# Crystals that contain nickel compared by net spin moments per atom

VASP calculations with LDA gave the net spin moments per atom of the 9 crystals that contain nickel in the table. Structures were relaxed beforehand with PBEsol. The mean atomic mass is taken from the formula, not computed.

| crystal | structure | net moment per atom (μB) | mean atomic mass (u) |
|---|---|---|---|
| Mg4CoNiIr10B4 | P4/m | 0.108 | 109.0 |
| CoNiPt | P3m1 | 0.897 | 104.2 |
| CoNi2Pd4Pt | R3m | 0.532 | 99.6 |
| Co2NiPt | Amm2 | 1.102 | 92.9 |
| CoNiCu4Ag2 | P4/nmm | 0.144 | 73.4 |
| Mn2NiSe2S | P3m1 | 1.246 | 59.8 |
| MnFeNi6 | Fm-3m | 1.149 | 57.9 |
| Fe4Co3Ni | Im-3m | 2.028 | 57.4 |
| Fe2CoNi | Pmm2 | 1.810 | 57.3 |

No crystal in the table exceeds Fe4Co3Ni in net spin moment per atom (2.028 μB), and none falls below Mg4CoNiIr10B4 (0.108 μB). Sorting by mean atomic mass roughly reverses the order by net spin moment per atom, with smaller net spin moments per atom mostly among crystals of higher mean atomic mass. Not every pair fits. Although the mean atomic mass of CoNiPt is higher than that of CoNiCu4Ag2 (104.2 u, 73.4 u), its net spin moment per atom, 0.897 μB, is larger than the 0.144 μB of CoNiCu4Ag2. Mean net spin moment per atom: 1.662 μB for the 3 crystals that contain iron, 0.671 μB for the remaining ones.